### Calculated band gap, ionisation energy and electron affinity of films that contain phosphorus

Using VASP with RPBE+D3, the band gap, ionisation energy and electron affinity were calculated for 6 films that contain phosphorus, and the results are gathered in the table. We used crystal structures relaxed earlier with PBE.

```
crystal,crystal structure,film,band gap (eV),ionisation energy (eV),electron affinity (eV)
K4BeAsP(11-20),R3m,5.7 Å,0.4,1.9,1.452
AlInAsP(11-20),R3m,4.1 Å,2.0,5.5,3.479
AlIn2As2P(010),Cm,8.4 Å,1.3,5.1,3.795
Al3In3Sb2AsP3(10-10),P31m,18.9 Å,0.5,4.4,3.889
Li3PSe4(100),I-42m,8.9 Å,1.3,5.3,4.044
Al3AsP2(11-20),P3m1,9.9 Å,1.0,5.5,4.505
```

Broadly, crystals with a higher ionisation energy also tend to have a larger band gap. Al3AsP2(11-20) does not fit this tendency: its ionisation energy is higher than that of AlIn2As2P(010) (5.5 eV against 5.1 eV), yet its band gap is smaller (1.0 eV against 1.3 eV).